Here are volume per atom and Fermi velocity for 9 crystals that contain phosphorus. All values come from PBE calculations run in CP2K 2026.2.

```
crystal	volume per atom (Å³)	mean Fermi velocity (×10⁵ m/s)
BP (WC type)	10.42	14.2
CrP (NiAs type)	12.34	3.3
TaAgP2 (R-3m)	17.52	3.8
TaVP2 (Imm2)	14.62	2.6
TaP (WC type)	15.87	3.5
In2BiP (R3m)	33.30	3.6
WP (rock salt)	15.20	5.3
CdRuSbP (R3m)	23.84	6.2
AlP (NiAs type)	16.24	6.0
```

Knowing the volume per atom here doesn't tell you much about the Fermi velocity. Of all crystals in the table, BP has the highest Fermi velocity (14.2 ×10⁵ m/s) and TaVP2 the lowest Fermi velocity (2.6 ×10⁵ m/s).